Table of distance to the site's neighbours, change in volume per atom and density of states near the Fermi level for point defects in crystals that contain nitrogen

The table below lists the distance to the site's neighbours, change in volume per atom and density of states near the Fermi level of 8 point defects in crystals that contain nitrogen. All values were calculated with HSE06 in the unnamed plane-wave code.

| crystal | crystal structure | defect | mean distance to neighbours (Å) | change in volume (%) | DOS within 0.4 eV of the Fermi level (states/eV per atom) |
|---|---|---|---|---|---|
| TaMoN | P4/nmm | 12.5% As | 2.424 | 5.4 | 0.198 |
| Nb4N5 | I4/m | 5% P | 2.304 | 2.9 | 0.191 |
| HfN | rock salt | Lu-doped, cell of 54 atoms | 2.304 | 0.5 | 0.234 |
| NbN | WC type | 5.56% Zn | 2.297 | -0.2 | 0.151 |
| YZrN2 | R-3m | Ti-doped, cell of 28 atoms | 2.240 | -1.4 | 0.197 |
| WN | WC type | 12.5% B | 2.190 | 1.0 | 0.375 |
| MoN | P6_3mc | 4.17% Ir | 2.163 | 0.1 | 0.257 |
| Ti2N | I4_1/amd | 12.5% V | 1.977 | -1.9 | 0.348 |

The change in volume per atom and the distance to the site's neighbours tend to go together in this table: a larger change in volume per atom usually comes with a larger distance to the site's neighbours. WN with 12.5% B and NbN with 5.56% Zn go against this trend. WN with 12.5% B has the larger change in volume per atom of the two (1.0 % against -0.2 %), yet its distance to the site's neighbours (2.190 Å) is smaller than that of NbN with 5.56% Zn (2.297 Å). The change in volume per atom is largest for TaMoN with 12.5% As (5.4 %) and smallest for Ti2N with 12.5% V (-1.9 %).